Computed band gap and effective electron mass for crystals that contain bromine

For 6 crystals that contain bromine, the table gives the band gap and effective electron mass. These are calculated values, obtained with rSCAN in Quantum ESPRESSO 7.5. Structure relaxation had been done separately, with r2SCAN.

| crystal | band gap (eV) | electron mass (mₑ) |
|---|---|---|
| Cs3YBr6 (Fm-3m) | 4.6 | 0.397 |
| KBr (rock salt) | 4.9 | 0.379 |
| NaBr (rock salt) | 4.8 | 0.320 |
| RbCdBr3 (cubic perovskite) | 1.2 | 0.173 |
| CsRbCd2Br6 (Fm-3m) | 1.2 | 0.171 |
| CsCdBr3 (cubic perovskite) | 1.1 | 0.169 |

- The band gap is largest for KBr, with 4.9 eV, and smallest for CsCdBr3, with 1.1 eV.
- The band gap and the effective electron mass tend to move in the same direction here, so crystals with a larger band gap generally have a larger effective electron mass.
- The trend does not hold for KBr and Cs3YBr6. With 4.9 eV against 4.6 eV, KBr has the larger band gap, and still its effective electron mass, at 0.379 mₑ, is smaller than that of Cs3YBr6, at 0.397 mₑ.
- If we split the table, the 3 crystals that contain cadmium come to a mean band gap of 1.2 eV, compared with 4.8 eV for the remaining ones.